For 9 crystals of space group Cmc2_1 that contain phosphorus, the table gives the shear moduli. These are calculated values, obtained with PET-OMat-S in UPET. Unlike the other columns, the mean atomic mass needs no calculation of this kind, since the formula alone fixes it.

| crystal | shear modulus (GPa) | mean atomic mass (u) |
|---|---|---|
| Ba2PbP2 | 13.93 | 108.8 |
| Sr2ZnAsP | 26.69 | 69.3 |
| GaIn2P3 | 36.99 | 65.4 |
| Al3As2P | 42.17 | 43.6 |
| Al2InP3 | 41.03 | 43.6 |
| Al3AsP2 | 44.26 | 36.3 |
| Al3P2N | 58.68 | 26.2 |
| Al3PN2 | 92.58 | 23.3 |
| B3P2N | 187.79 | 18.1 |

Of all the crystals in the table, B3P2N has the highest shear modulus, 187.79 GPa, and Ba2PbP2 the lowest, 13.93 GPa. If we compare two crystals, the one with the higher mean atomic mass will in most cases have the lower shear modulus. Splitting the table in two, we find a mean shear modulus of 113.02 GPa for the 3 crystals that contain nitrogen and of 34.18 GPa for the rest.